### Computed volume per atom and density of states near the Fermi level, crystals of space group P4/mmm

The table below lists the volume per atom and density of states near the Fermi level of 7 crystals of space group P4/mmm, which I calculated with r2SCAN in VASP.

| crystal | volume per atom (Å³) | DOS within 0.2 eV of the Fermi level (states/eV per atom) |
|---|---|---|
| ZrSiCN | 11.2 | 0.158 |
| TiPdSi2 | 14.0 | 0.446 |
| TiNb4Ru5 | 15.5 | 0.987 |
| Cd2Cu2N | 15.7 | 0.360 |
| CsCu4As3 | 20.7 | 0.479 |
| Cd2Sn2TeSe3 | 26.4 | 0.164 |
| InPbTe2 | 32.8 | 0.378 |

The density of states near the Fermi level and the volume per atom do not appear to be related in any clear way here. The density of states near the Fermi level ranges from 0.158 states/eV per atom for ZrSiCN to 0.987 states/eV per atom for TiNb4Ru5.